Survey of crystals of four elements with respect to energies of the first bright exciton

The table below lists the energies of the first bright exciton of 10 crystals of four elements, calculated with G0W0+BSE in VASP 6.6.1. All calculations were performed on structures that had been relaxed beforehand with HSE06. The mean atomic mass requires no calculation of the crystal, as it is fixed by the chemical formula.

```
crystal	first bright exciton (eV)	mean atomic mass (u)
Zr2SiGeO8 (I-4m2)	6.150	34.26
Sc3Ga3WO12 (R3)	4.743	37.89
Sc3In3WO12 (R3)	4.377	45.01
Li8GeSnO8 (Amm2)	4.858	20.83
BaZrAl2O6 (R32)	4.378	37.85
Li8TiSnO8 (Amm2)	4.765	19.45
Ca2Ti2SO5 (Fmm2)	4.161	28.79
NaLiTa2O6 (R3)	4.556	48.78
Ti2SnPbO6 (I4mm)	3.574	51.76
BaSnPbO4 (Cmc2_1)	4.152	75.32
```

Across the table, the mean atomic mass tends to decrease as the energy of the first bright exciton increases, though not in every case. The tendency does not hold for Sc3Ga3WO12 and Ca2Ti2SO5: with 4.743 eV the energy of the first bright exciton of Sc3Ga3WO12 is higher than the 4.161 eV of Ca2Ti2SO5, while the mean atomic mass of Sc3Ga3WO12, 37.89 u, is higher than that of Ca2Ti2SO5, 28.79 u.